**Band gap and ionisation energy of films that contain arsenic**

The table lists the band gap and ionisation energy of 16 films that contain arsenic, all calculated with HSE06 in VASP 6.6.1. Structure relaxation was done first, with PBEsol, and the values here build on those structures.

```
crystal            crystal structure                     film  band gap (eV)  ionisation energy (eV)
KSn2AsBr2(11-20)               P-6m2                    6.3 Å           0.57                    4.66
RhAsTe(001)                    P2_13                   15.4 Å           0.61                    5.21
Ga3SbAs2(11-20)                 P3m1                    6.2 Å           0.70                    5.25
AlGaSbAs(11-20)                  R3m                   10.5 Å           1.13                    5.24
Ga4InAs5(100)                    I-4                   13.7 Å           1.28                    5.29
CdAs(010)                       Pbca                    7.8 Å           1.29                    4.92
InAs(110)                          –  11 Å, As at the surface           1.31                    5.24
Ga2InSb2As(11-20)               P3m1                    8.6 Å           1.35                    5.06
GaAs(110)                zinc blende                   10.0 Å           1.37                    5.32
AlAs(110)                zinc blende                   14.1 Å           1.48                    5.81
In4SbAsP2(11-20)                   –   9 Å, As at the surface           1.53                    5.36
In2AsP(11-20)                    R3m                    8.5 Å           1.77                    5.44
GaIn2As2P(11-20)                P3m1                    8.3 Å           1.82                    5.44
Al3AsP2(11-20)                  P3m1                    7.8 Å           1.95                    6.09
Al5SbAs4(11-20)                  R3m                    4.1 Å           2.46                    5.98
AlInAsP(11-20)                  P3m1                    4.1 Å           2.75                    6.13
```

As the ionisation energy goes up, the band gap mostly goes up with it. Compare Ga3SbAs2(11-20) and Ga2InSb2As(11-20). The ionisation energy of Ga3SbAs2(11-20) is higher (5.25 eV against 5.06 eV), but its band gap is smaller (0.70 eV against 1.35 eV). RhAsTe(001) and CdAs(010) break the trend too: RhAsTe(001) has the higher ionisation energy, 5.21 eV against 4.92 eV, yet its band gap is smaller, 0.61 eV against 1.29 eV. AlInAsP(11-20) has the highest ionisation energy in the table, 6.13 eV, while KSn2AsBr2(11-20) has the lowest, 4.66 eV.